The in-plane Young's modulus and mean nearest-neighbour distance of 11 single layers in this table come from PET-OMAD-S+D3(BJ) calculations in UPET 0.3.1.

```
crystal  in-plane Young's modulus (N/m)  mean nearest-neighbour distance (Å)
ZnGeBr6                              24                                 2.50
PtTe2                                40                                 2.67
InSe                                 47                                 2.63
ZnSnBr6                              22                                 2.59
BP                                  131                                 1.84
AlBP2                                80                                 1.96
BAs                                 112                                 1.94
AlP                                  56                                 2.26
BN                                  262                                 1.44
InTe                                 43                                 2.78
PtSe2                                50                                 2.49
```

The in-plane Young's modulus and the mean nearest-neighbour distance tend to move in opposite directions: a higher in-plane Young's modulus mostly comes with a smaller mean nearest-neighbour distance. An exception: InTe has a higher in-plane Young's modulus than ZnSnBr6 (43 N/m against 22 N/m), while its mean nearest-neighbour distance is larger (2.78 Å against 2.59 Å). In-plane Young's modulus ranges from 22 N/m for ZnSnBr6 to 262 N/m for BN.